# Crystals of two elements: bulk moduli

Using the unnamed code at the Hartree–Fock level, we obtain the bulk moduli for 8 crystals of two elements. The table below summarizes them. The column of mean atomic masses follows from the formulas and owes nothing to the calculations.

| crystal | structure | bulk modulus (GPa) | mean atomic mass (u) |
|---|---|---|---|
| InN | zinc blende | 163 | 64 |
| ZnTe | zinc blende | 44 | 96 |
| RuAl | CsCl type | 226 | 64 |
| AuZn | CsCl type | 81 | 131 |
| CoSi2 | fluorite | 190 | 38 |
| ZrN | rock salt | 276 | 53 |
| PdIn | CsCl type | 100 | 111 |
| Na2S | antifluorite | 28 | 26 |

The bulk modulus does not follow the mean atomic mass in any evident way here. The bulk modulus spans a range from 28 GPa for Na2S to 276 GPa for ZrN.